We used VASP with PBE to calculate the lattice parameter c and density of 10 crystals of space group P4/mbm that contain nickel, and the table summarizes what came out.

```json
[
  {"crystal": "Mg2Ni2Sn", "c (Å)": 3.93, "density (g/cm³)": 5.583},
  {"crystal": "Sc2InNi2", "c (Å)": 3.31, "density (g/cm³)": 6.192},
  {"crystal": "Sc2Ni2Sn", "c (Å)": 3.37, "density (g/cm³)": 6.285},
  {"crystal": "La2InNi2", "c (Å)": 3.88, "density (g/cm³)": 7.419},
  {"crystal": "Zr2InNi2", "c (Å)": 3.34, "density (g/cm³)": 7.899},
  {"crystal": "Ga2Ni2Sn", "c (Å)": 2.91, "density (g/cm³)": 8.148},
  {"crystal": "Ce2InNi2", "c (Å)": 3.65, "density (g/cm³)": 8.197},
  {"crystal": "Lu2InNi2", "c (Å)": 3.51, "density (g/cm³)": 10.110},
  {"crystal": "Hf2AlNi2", "c (Å)": 3.30, "density (g/cm³)": 10.350},
  {"crystal": "Hf2Ni2Sn", "c (Å)": 3.39, "density (g/cm³)": 11.594}
]
```

No consistent trend links the density to the lattice parameter c in these data. Across the table, the density ranges from 5.583 g/cm³ for Mg2Ni2Sn to 11.594 g/cm³ for Hf2Ni2Sn. A similar density, 8.148 g/cm³ for Ga2Ni2Sn and 8.197 g/cm³ for Ce2InNi2, does not mean a similar lattice parameter c here: the values are 2.91 Å and 3.65 Å.